**Crystals of space group I4_1md that contain carbon: lattice parameter a, density and formation energy**

For this table we took 6 crystals of space group I4_1md that contain carbon and ran PET-OMat-S calculations in UPET to get their lattice parameter a, density and formation energy. Mean atomic mass was taken straight from the formula rather than from the calculations.

\begin{tabular}{lrrrr}
\hline
crystal & a (Å) & density (g/cm³) & mean atomic mass (u) & formation energy (eV/atom) \\
\hline
HfNbCN & 4.52 & 10.6 & 74.35 & -1.12 \\
ZrNbCN & 4.55 & 7.3 & 52.54 & -1.09 \\
TiNbCN & 4.39 & 6.5 & 41.70 & -1.07 \\
TiMoC & 4.25 & 6.7 & 51.94 & -0.42 \\
ZrMoC & 4.45 & 7.4 & 66.39 & -0.31 \\
WMoC & 4.29 & 12.8 & 97.27 & -0.01 \\
\hline
\end{tabular}

Crystals whose formation energy was higher usually had a lattice parameter a that was smaller, with some exceptions. Take ZrNbCN and HfNbCN. ZrNbCN had a higher formation energy (-1.09 eV/atom vs. -1.12 eV/atom) but a larger lattice parameter a (4.55 Å vs. 4.52 Å), which went against the trend.